# Work function and maximum atomic spin moment across films with (110) faces

The table covers 11 films with (110) faces. Each row gives the work function and maximum atomic spin moment as calculated with PBEsol in SIESTA. All geometries come from an earlier relaxation with PBE.

<table>
<tr><th>crystal</th><th>crystal structure</th><th>film</th><th>work function (eV)</th><th>max. spin moment of an atom (μB)</th></tr>
<tr><td>CoCuAuPt(110)</td><td>Pmm2</td><td>6.7 Å</td><td>5.1</td><td>1.979</td></tr>
<tr><td>BeCo(110)</td><td>CsCl type</td><td>5.5 Å</td><td>5.0</td><td>0.891</td></tr>
<tr><td>MnFeNi2(110)</td><td>P4/mmm</td><td>7.4 Å</td><td>4.1</td><td>4.082</td></tr>
<tr><td>NiPt(110)</td><td>–</td><td>12 Å, Pt at the surface</td><td>5.3</td><td>0.843</td></tr>
<tr><td>MnGa(110)</td><td>P4/mmm</td><td>15.3 Å</td><td>4.5</td><td>3.448</td></tr>
<tr><td>AlFeCo2(110)</td><td>P4/mmm</td><td>6.1 Å</td><td>4.7</td><td>2.918</td></tr>
<tr><td>MnGaFePt(110)</td><td>F-43m</td><td>6.3 Å</td><td>4.6</td><td>3.863</td></tr>
<tr><td>MnNiSb(110)</td><td>half-Heusler</td><td>6.3 Å</td><td>4.3</td><td>4.087</td></tr>
<tr><td>VAu4(110)</td><td>I4/m</td><td>9.2 Å</td><td>4.9</td><td>2.403</td></tr>
<tr><td>Ni3CuPt2(110)</td><td>–</td><td>12 Å, Cu at the surface</td><td>4.6</td><td>0.752</td></tr>
<tr><td>MnPtSb(110)</td><td>half-Heusler</td><td>4.4 Å</td><td>4.3</td><td>4.295</td></tr>
</table>

Ni3CuPt2(110) sits at the low end with a maximum atomic spin moment of 0.752 μB, and MnPtSb(110) at the high end with 4.295 μB. The maximum atomic spin moment and the work function tend to move in opposite directions in this table. CoCuAuPt(110) and Ni3CuPt2(110) go against this: the maximum atomic spin moment of CoCuAuPt(110) is larger (1.979 μB against 0.752 μB), yet its work function is larger (5.1 eV against 4.6 eV).